The following table contains calculated values: the density and mean nearest-neighbour distance of 10 crystals that contain calcium, obtained with rigid-ion Morse in LAMMPS.

| crystal | structure | density (g/cm³) | mean nearest-neighbour distance (Å) |
|---|---|---|---|
| Ca3ZnO4 | Pmm2 | 3.4 | 2.18 |
| CaLi2GeO4 | I-42m | 3.6 | 1.87 |
| SrCa3O4 | Pm-3m | 3.9 | 2.44 |
| Ca3ZrTi2O9 | P4/mmm | 4.0 | 2.10 |
| SrCaO2 | Pnma | 4.2 | 2.38 |
| CaMnO2 | Pmmn | 4.3 | 2.26 |
| CaZrO3 | R-3 | 4.3 | 2.13 |
| Sr3CaO4 | Pm-3m | 4.7 | 2.53 |
| Ca2SnO4 | Pbam | 4.7 | 2.13 |
| CaAl2SnO6 | R32 | 5.1 | 1.94 |

The density ranges from 3.4 g/cm³ for Ca3ZnO4 to 5.1 g/cm³ for CaAl2SnO6. Knowing the density of a crystal in this table does not allow a reliable estimate of its mean nearest-neighbour distance.

Some of these crystals exist only on paper, and calculations of this kind do not show whether all of them can be made.